The effective electron mass and minimum direct gap of 7 crystals that contain oxygen were calculated with VASP at the revTPSS level and are collected in the table. Relaxation of the structures had been done with r2SCAN+rVV10 ahead of these runs. The mean atomic mass follows from the formula alone and needs no calculation.

```
crystal  structure  mean atomic mass (u)  electron mass (mₑ)  minimum direct gap (eV)
CuCNO           Cm                  26.4               1.455                    2.640
AgCNO           Cm                  37.5               1.007                    2.304
CaH2O2       P-3m1                  14.8               0.469                    4.536
MgH2O2       P-3m1                  11.7               0.427                    4.760
PbO           Pbcm                 111.6               0.318                    2.272
CdH2O2       P-3m1                  29.3               0.310                    2.136
PbO         P4/nmm                 111.6               0.258                    2.247
```

In most cases a crystal with a higher mean atomic mass has a smaller minimum direct gap. The tendency does not hold for PbO (Pbcm) against CdH2O2: the mean atomic mass is higher for PbO (Pbcm) (111.6 u against 29.3 u), whereas its minimum direct gap is larger (2.272 eV against 2.136 eV). Splitting the table, the 3 crystals that contain hydrogen give a mean minimum direct gap of 3.811 eV, the remainder 2.366 eV.